**Calculated change in volume per atom and distance to the site's neighbours for point defects in crystals that contain arsenic**

The table lists change in volume per atom and distance to the site's neighbours for 11 point defects in crystals that contain arsenic, calculated with PET-OMat-S+D3(BJ) in UPET.

| crystal | crystal structure | defect | change in volume (%) | mean distance to neighbours (Å) |
|---|---|---|---|---|
| In3SbAsP | Pm | Te-doped, cell of 24 atoms | 2.5 | 2.880 |
| Ga5As4P | R3m | Sn-doped, cell of 40 atoms | 1.9 | 2.554 |
| AlInSbAs | P3m1 | 11.1% Te | 1.9 | 2.847 |
| GaAlAs2 | R3m | Cd-doped, cell of 28 atoms | 1.4 | 2.597 |
| GaInSbAs | Pmm2 | 12.5% Ge | 0.5 | 2.607 |
| AlInAsP | P3m1 | 11.1% Se, +1% biaxial strain in the (0001) plane | 0.3 | 2.636 |
| Al2Ga3InAs6 | P3m1 | Ge-doped, cell of 48 atoms | 0.3 | 2.499 |
| Al5As2P3 | R3m | Ge-doped, cell of 40 atoms | 0.2 | 2.441 |
| GaInAs2 | P-4m2 | 12.5% Ge | 0.0 | 2.525 |
| Al3SbAs2 | P3m1 | P-doped, cell of 24 atoms | -1.0 | 2.416 |
| Ga6As5P | P3m1 | Be-doped, cell of 36 atoms | -1.7 | 2.257 |

Of all entries, Te-doped In3SbAsP has the largest change in volume per atom (2.5 %) and Be-doped Ga6As5P the smallest change in volume per atom (-1.7 %). In most pairs, the crystal with the larger distance to the site's neighbours also has the larger change in volume per atom. AlInAsP with 11.1% Se and Sn-doped Ga5As4P go against this. The distance to the site's neighbours is 2.636 Å for AlInAsP with 11.1% Se and 2.554 Å for Sn-doped Ga5As4P, while the change in volume per atom is 0.3 % for AlInAsP with 11.1% Se and 1.9 % for Sn-doped Ga5As4P, so AlInAsP with 11.1% Se has the smaller change in volume per atom despite its larger distance to the site's neighbours.